## Table of Debye temperature, formation energy, Poisson's ratio and longitudinal speed of sound for crystals of space group C2/c

The table below lists the Debye temperature, formation energy, Poisson's ratio and longitudinal speed of sound of 9 crystals of space group C2/c, all calculated with SevenNet-0 in SevenNet.

| crystal | elastic Debye temperature (K) | formation energy (eV/atom) | Poisson's ratio | longitudinal speed of sound (km/s) |
|---|---|---|---|---|
| ScInSi2O7 | 564.1 | -2.746 | 0.32 | 7.5 |
| Fe4B3 | 593.6 | -0.371 | 0.34 | 7.4 |
| Co4B3 | 600.0 | -0.344 | 0.34 | 7.3 |
| Ca2TeO5 | 461.4 | -2.178 | 0.27 | 5.9 |
| Sr2TeO5 | 397.7 | -2.157 | 0.28 | 5.3 |
| BaCuAgO2 | 241.0 | -1.282 | 0.33 | 3.8 |
| InAuO3 | 269.2 | -0.823 | 0.29 | 3.6 |
| Na3I2Cl | 171.2 | -1.528 | 0.28 | 2.9 |
| KMnS2 | 124.6 | -0.878 | 0.34 | 2.2 |

The formation energy ranges from -2.746 eV/atom for ScInSi2O7 up to -0.344 eV/atom for Co4B3. The formation energy and the Poisson's ratio mostly move together in this table, with a higher formation energy usually meaning a higher Poisson's ratio. Compare Na3I2Cl with ScInSi2O7: the formation energy is -1.528 eV/atom for Na3I2Cl and -2.746 eV/atom for ScInSi2O7, so Na3I2Cl has the higher formation energy. Even so, its Poisson's ratio of 0.28 is lower than the 0.32 of ScInSi2O7. The 5 crystals that contain oxygen have a mean formation energy of -1.837 eV/atom, the others one of -0.780 eV/atom.